The volume per atom, effective hole mass and formation energy in the following table are calculated values. They were obtained with PBE in GPAW for 10 crystals that contain germanium.

| crystal | structure | volume per atom (Å³) | hole mass (mₑ) | formation energy (eV/atom) |
|---|---|---|---|---|
| Hf4Ti2SiGeO16 | Pmmm | 11.34 | 1.9 | −2.90 |
| Si3GeO8 | C2/m | 8.53 | 1.3 | −2.28 |
| Si2GeSnO8 | Cmmm | 9.57 | 1.4 | −1.98 |
| Ti2Ge3SnO9 | P4/mmm | 12.23 | 1.4 | −1.63 |
| Cs2GePbCl6 | Fm-3m | 33.65 | 0.2 | −1.48 |
| SiGeSn4O8 | P3m1 | 16.75 | 1.0 | −1.37 |
| Cs2GeSnI6 | P4/m | 46.17 | 0.1 | −1.02 |
| Ge5Te4S | Cm | 26.56 | 0.3 | −0.11 |
| Si7Ge | Pm | 20.89 | 0.2 | 0.01 |
| Si10GeSn | Cm | 21.87 | 0.2 | 0.06 |

In most cases, the crystals whose formation energy is higher are those whose effective hole mass is smaller. Not every pair fits. Take Ge5Te4S (formation energy −0.11 eV/atom, effective hole mass 0.3 mₑ) and Cs2GePbCl6 (formation energy −1.48 eV/atom, effective hole mass 0.2 mₑ): Ge5Te4S has the higher formation energy, yet its effective hole mass is larger. Of all crystals in the table, Si10GeSn has the highest formation energy (0.06 eV/atom), and Hf4Ti2SiGeO16 has the lowest formation energy (−2.90 eV/atom).